**Calculated effective electron mass and band gap of crystals that contain barium**

The table lists the effective electron mass and band gap of 15 crystals that contain barium, calculated with LDA in FLEUR MaX-R8.1. Before these calculations, all structures had been relaxed with PBEsol. Only the chemical formula is needed for the mean atomic mass, so it is not a result of the calculations.

```
crystal                    mean atomic mass (u)  electron mass (mₑ)  band gap (eV)
BaLiBi (P-6m2)                              118               0.064          0.319
BaLiBi (P6_3/mmc)                           118               0.314          0.433
K3BaSe2Cl (P4/mmm)                           64               0.325          0.852
BaSrTiSnO6 (Pmmm)                            49               0.399          2.611
K3BaSe2I (P4/mmm)                            77               0.310          0.826
BaSnTe2 (R-3m)                              128               0.194          1.212
K3BaSe2Br (P4/mmm)                           70               0.310          0.814
BaSb2O6 (P-31m)                              53               0.419          2.944
BaMg2P2 (P-3m1)                              50               0.383          1.076
BaZrO3 (cubic perovskite)                    55               0.485          3.138
K2BaS2 (P-3m1)                               56               0.312          2.548
Ba2IBrF2 (P4mm)                              87               0.492          4.087
BaHgF4 (R-3m)                                69               0.557          2.164
BaIF (P4/nmm)                                94               0.469          3.700
Ba2AlSbO6 (Fm-3m)                            52               0.245          1.494
```

BaHgF4 shows the largest effective electron mass in the table, 0.557 mₑ, while BaLiBi (P-6m2) shows the smallest, 0.064 mₑ. The band gap and the effective electron mass tend to rise together: a larger band gap usually comes with a larger effective electron mass.

BaSnTe2 does not follow this tendency: its band gap is larger than that of BaLiBi (P6_3/mmc) (1.212 eV compared with 0.433 eV), yet its effective electron mass is smaller (0.194 mₑ compared with 0.314 mₑ). Averaged over the 3 crystals that contain fluorine, the effective electron mass is 0.506 mₑ, compared with 0.313 mₑ for the rest. These calculations do not show whether all of these crystals can be made, and some exist only on paper.